This table holds the lattice parameter c, density and mean nearest-neighbour distance for 9 crystals of space group Pc that contain phosphorus. None of it is measured: the numbers were computed with PET-OMAD-S, using UPET.

```
crystal         c (Å)  density (g/cm³)  mean nearest-neighbour distance (Å)
Ta2PN2Cl         5.50             9.05                               2.2015
Os2P2NCl         5.61             9.91                               2.0949
TaNbP2           6.11             8.99                               2.5122
Ta2AsP           6.20            11.94                               2.5367
Nb2AsP           6.21             7.39                               2.5456
Cu3PS4           6.74             4.19                               2.1522
Ga4As3P          6.86             5.04                               2.4005
Al3Ga3Sb2As2P2   7.02             4.34                               2.4378
Cd2Sn2AsP3       8.41             5.07                               2.5158
```

No crystal in the table has a density above that of Ta2AsP (11.94 g/cm³) or below that of Cu3PS4 (4.19 g/cm³). The lattice parameter c and the density mostly move in opposite directions here, with a few crystals out of step. An exception to watch for is Cd2Sn2AsP3. Its lattice parameter c of 8.41 Å is above the 6.74 Å of Cu3PS4, and still its density (5.07 g/cm³) is higher than that of Cu3PS4 (4.19 g/cm³).